Values for surface energy, mean nearest-neighbour distance and band gap of 9 films that contain selenium come from PBE+D3(BJ) calculations run in CP2K.

| crystal | crystal structure | film | surface energy (J/m²) | mean nearest-neighbour distance (Å) | band gap (eV) |
|---|---|---|---|---|---|
| Rb2Se(111) | antifluorite | 4.6 Å | 0.22 | 3.5023 | 1.59 |
| RbLuSe2(11-20) | R-3m | 4.2 Å | 0.52 | 2.8992 | 2.45 |
| LaBiSe2O(100) | P4/nmm | 8.2 Å | 0.68 | 2.5409 | 0.69 |
| ZnCdSeS(11-20) | R3m | 6.1 Å | 0.57 | 2.3802 | 1.82 |
| AlAgSeS(010) | Cc | 12.5 Å | 0.61 | 2.3555 | 1.80 |
| BiSb3Te4Se2(010) | Cm | 4.2 Å | 0.41 | 2.7361 | 1.23 |
| Ga2Se3(010) | Cc | 5.8 Å | 0.52 | 2.3772 | 1.44 |
| CdSe(10-10) | wurtzite | 11.2 Å | 0.41 | 2.6218 | 1.20 |
| Hg2TeSe(110) | Pmc2_1 | 11.6 Å | 0.24 | 2.6907 | 0.39 |

The largest band gap belongs to RbLuSe2(11-20) (2.45 eV) and the smallest to Hg2TeSe(110) (0.39 eV). There is no clear relation between the band gap and the surface energy in this table.